The surface energy, band gap, electron affinity and ionisation energy in this table were calculated for 9 films that contain oxygen with PBE. The calculations were run in GPAW 26.7.0.

```json
[
  {"crystal": "In2O3(010)", "crystal structure": "Pbcn", "film": "5.6 Å", "surface energy (J/m²)": 1.302, "band gap (eV)": 0.58, "electron affinity (eV)": 5.67, "ionisation energy (eV)": 6.2},
  {"crystal": "SiO2(001)", "crystal structure": "rutile", "film": "5.4 Å", "surface energy (J/m²)": 0.752, "band gap (eV)": 4.05, "electron affinity (eV)": 3.84, "ionisation energy (eV)": 7.9},
  {"crystal": "SnO2(100)", "crystal structure": "rutile", "film": "9.7 Å", "surface energy (J/m²)": 1.081, "band gap (eV)": 1.51, "electron affinity (eV)": 6.51, "ionisation energy (eV)": 8.0},
  {"crystal": "BaSrO2(110)", "crystal structure": "P4/mmm", "film": "13.6 Å", "surface energy (J/m²)": 0.335, "band gap (eV)": 1.97, "electron affinity (eV)": 1.10, "ionisation energy (eV)": 3.1},
  {"crystal": "ZrTiO4(100)", "crystal structure": "Pmn2_1", "film": "7.9 Å", "surface energy (J/m²)": 0.417, "band gap (eV)": 3.79, "electron affinity (eV)": 3.55, "ionisation energy (eV)": 7.3},
  {"crystal": "HfSiO4(100)", "crystal structure": "I-4m2", "film": "5.6 Å", "surface energy (J/m²)": 0.707, "band gap (eV)": 3.28, "electron affinity (eV)": 2.64, "ionisation energy (eV)": 5.9},
  {"crystal": "ZnO(10-10)", "crystal structure": "wurtzite", "film": "14.2 Å", "surface energy (J/m²)": 0.862, "band gap (eV)": 0.83, "electron affinity (eV)": 4.98, "ionisation energy (eV)": 5.8},
  {"crystal": "MgZnO2(100)", "crystal structure": "Pmn2_1", "film": "5.0 Å", "surface energy (J/m²)": 1.134, "band gap (eV)": 2.21, "electron affinity (eV)": 3.47, "ionisation energy (eV)": 5.7},
  {"crystal": "MgO(110)", "crystal structure": "rock salt", "film": "12.0 Å", "surface energy (J/m²)": 2.145, "band gap (eV)": 2.10, "electron affinity (eV)": 2.55, "ionisation energy (eV)": 4.6}
]
```

Where the ionisation energy is higher, the electron affinity is mostly larger as well. For SiO2(001) (ionisation energy 7.9 eV, electron affinity 3.84 eV) and In2O3(010) (ionisation energy 6.2 eV, electron affinity 5.67 eV), the tendency fails: the higher ionisation energy belongs to SiO2(001), yet its electron affinity is smaller.

A similar ionisation energy does not mean a similar electron affinity here: HfSiO4(100) and ZnO(10-10) have ionisation energies of 5.9 eV and 5.8 eV, but electron affinities of 2.64 eV and 4.98 eV. The ionisation energy ranges from 3.1 eV for BaSrO2(110) to 8.0 eV for SnO2(100).